Crystals of four elements and their band gap on the k-point mesh, formation energy and maximum atomic spin moment

This table holds the band gap on the k-point mesh, formation energy and maximum atomic spin moment of 15 crystals of four elements. The numbers come from PBE+U calculations run in VASP. Zero stands for any gap under 0.1 eV.

| crystal | structure | gap on the k-point mesh (eV) | formation energy (eV/atom) | max. spin moment of an atom (μB) |
|---|---|---|---|---|
| Ca2GdZn9Co6 | P6/mmm | 0.0 | -0.17 | 7.0 |
| BaEuCuSi3 | Fddd | 0.0 | -0.45 | 6.7 |
| GdAuSbAs | P4/nmm | 0.0 | -0.68 | 6.9 |
| CoNi2SbO6 | R3 | 1.7 | -1.45 | 1.8 |
| Na4FeNi3O8 | C2/m | 0.0 | -1.46 | 4.0 |
| K2FeTe2O6 | C2/m | 2.9 | -1.70 | 3.8 |
| Li3NiIrO5 | P-1 | 0.3 | -1.73 | 1.7 |
| MnAgMo2O8 | P2/c | 0.5 | -1.80 | 3.9 |
| VTeO3F | P2_1/m | 2.1 | -2.12 | 1.9 |
| LiCoCu2F7 | C2/c | 0.4 | -2.16 | 2.9 |
| K2Nb4Ni2O13 | C2/m | 2.1 | -2.63 | 1.8 |
| La2FeIrO6 | P2_1/c | 0.9 | -2.65 | 4.2 |
| Ba2VMnO6 | Fm-3m | 0.0 | -2.69 | 4.0 |
| LiMnOF2 | C2/c | 1.1 | -2.69 | 3.9 |
| CsRbVF7 | Pmmn | 2.4 | -2.98 | 0.0 |

As a rule, a larger maximum atomic spin moment comes with a smaller band gap on the k-point mesh. There may be exceptions. The trend is not strict. For K2FeTe2O6 the maximum atomic spin moment is 3.8 μB, for Li3NiIrO5 it is 1.7 μB. So K2FeTe2O6 has the larger maximum atomic spin moment. But the band gap on the k-point mesh of K2FeTe2O6 (2.9 eV) is larger than that of Li3NiIrO5 (0.3 eV).